Calculated band gap, density and mean nearest-neighbour distance for crystals of space group R3 that contain oxygen

We ran WC calculations in SIESTA for 16 crystals of space group R3 that contain oxygen, and the table gives their band gap, density and mean nearest-neighbour distance. The mean atomic mass is not a result of the calculations. It follows directly from the formula.

```json
[
  {"crystal": "MgHgSi2O6", "band gap (eV)": 2.25, "density (g/cm³)": 6.32, "mean atomic mass (u)": 37.71, "mean nearest-neighbour distance (Å)": 1.8654},
  {"crystal": "TiZn2GeO6", "band gap (eV)": 2.60, "density (g/cm³)": 5.79, "mean atomic mass (u)": 34.73, "mean nearest-neighbour distance (Å)": 1.9029},
  {"crystal": "Al2GaInO6", "band gap (eV)": 3.00, "density (g/cm³)": 5.60, "mean atomic mass (u)": 33.45, "mean nearest-neighbour distance (Å)": 1.9295},
  {"crystal": "ScAlGa2O6", "band gap (eV)": 3.89, "density (g/cm³)": 5.13, "mean atomic mass (u)": 30.74, "mean nearest-neighbour distance (Å)": 1.9322},
  {"crystal": "Li2TaNbO6", "band gap (eV)": 3.39, "density (g/cm³)": 6.02, "mean atomic mass (u)": 38.37, "mean nearest-neighbour distance (Å)": 1.9360},
  {"crystal": "Ag6AsPO6", "band gap (eV)": 1.58, "density (g/cm³)": 7.39, "mean atomic mass (u)": 60.65, "mean nearest-neighbour distance (Å)": 1.9596},
  {"crystal": "AlGaIn2O6", "band gap (eV)": 1.92, "density (g/cm³)": 6.51, "mean atomic mass (u)": 42.23, "mean nearest-neighbour distance (Å)": 1.9671},
  {"crystal": "NaLiTa2O6", "band gap (eV)": 4.52, "density (g/cm³)": 6.76, "mean atomic mass (u)": 48.78, "mean nearest-neighbour distance (Å)": 1.9816},
  {"crystal": "Zn4CdSnO6", "band gap (eV)": 1.51, "density (g/cm³)": 6.21, "mean atomic mass (u)": 49.05, "mean nearest-neighbour distance (Å)": 2.0134},
  {"crystal": "ScGa2BiO6", "band gap (eV)": 2.83, "density (g/cm³)": 7.06, "mean atomic mass (u)": 48.94, "mean nearest-neighbour distance (Å)": 2.0137},
  {"crystal": "RbLiNb2O6", "band gap (eV)": 3.86, "density (g/cm³)": 3.84, "mean atomic mass (u)": 37.42, "mean nearest-neighbour distance (Å)": 2.0187},
  {"crystal": "AlFeBi2O6", "band gap (eV)": 0.85, "density (g/cm³)": 8.45, "mean atomic mass (u)": 59.68, "mean nearest-neighbour distance (Å)": 2.0222},
  {"crystal": "TaNbAg2O6", "band gap (eV)": 1.54, "density (g/cm³)": 8.11, "mean atomic mass (u)": 58.56, "mean nearest-neighbour distance (Å)": 2.0337},
  {"crystal": "LiHf2InO6", "band gap (eV)": 3.76, "density (g/cm³)": 7.86, "mean atomic mass (u)": 57.47, "mean nearest-neighbour distance (Å)": 2.0471},
  {"crystal": "ScGaIn2O6", "band gap (eV)": 2.17, "density (g/cm³)": 6.17, "mean atomic mass (u)": 44.03, "mean nearest-neighbour distance (Å)": 2.0549},
  {"crystal": "La5ScO9", "band gap (eV)": 3.76, "density (g/cm³)": 6.27, "mean atomic mass (u)": 58.90, "mean nearest-neighbour distance (Å)": 2.2712}
]
```

The density and the mean atomic mass tend to rise together: a higher density usually comes with a higher mean atomic mass. The tendency does not hold for ScGa2BiO6 and La5ScO9. The density of ScGa2BiO6 is higher, at 7.06 g/cm³ against 6.27 g/cm³, but its mean atomic mass is lower: 48.94 u against 58.90 u.

Although the atoms of La5ScO9 are heavier, it is the less dense of the two, because its volume per atom is 15.6 Å³ compared with 11.5 Å³ for ScGa2BiO6. For the density, the two ends of the table are RbLiNb2O6 at 3.84 g/cm³ and AlFeBi2O6 at 8.45 g/cm³. Compare ScGaIn2O6 and La5ScO9. Their densities are nearly equal (6.17 g/cm³ against 6.27 g/cm³), yet the mean atomic mass of ScGaIn2O6 is 44.03 u and that of La5ScO9 is 58.90 u.